Calculated maximum atomic spin moment, electron affinity, ionisation energy and mean nearest-neighbour distance for single layers

Here are maximum atomic spin moment, electron affinity, ionisation energy and mean nearest-neighbour distance for 8 single layers. All values come from PBE calculations run in the unnamed plane-wave code.

```
crystal     max. spin moment of an atom (μB)  electron affinity (eV)  ionisation energy (eV)  mean nearest-neighbour distance (Å)
MnBr2                                   4.44                     4.4                    6.02                                 2.70
MnZnCl4                                 4.37                     4.5                    6.37                                 2.50
MgMnZn2Cl8                              4.36                     4.2                    6.40                                 2.50
MnPS3                                   4.27                     5.2                    5.32                                 2.16
CdCoBr4                                 2.49                     5.7                    6.23                                 2.65
CrClO                                   2.42                     5.0                    5.76                                 2.11
NiCl2                                   1.48                     5.4                    6.64                                 2.40
NiPS3                                   1.26                     5.2                    5.27                                 2.14
```

In most cases the crystal with the larger maximum atomic spin moment has the smaller electron affinity. Compare CdCoBr4 with NiPS3: maximum atomic spin moment is 2.49 μB and 1.26 μB, electron affinity is 5.7 eV and 5.2 eV. So CdCoBr4 has the larger maximum atomic spin moment but the larger electron affinity.

CdCoBr4 comes out with the largest electron affinity, 5.7 eV. The smallest electron affinity belongs to MgMnZn2Cl8, at 4.2 eV. On average, the electron affinity is 4.6 eV for the 4 crystals that contain manganese and 5.3 eV for the others.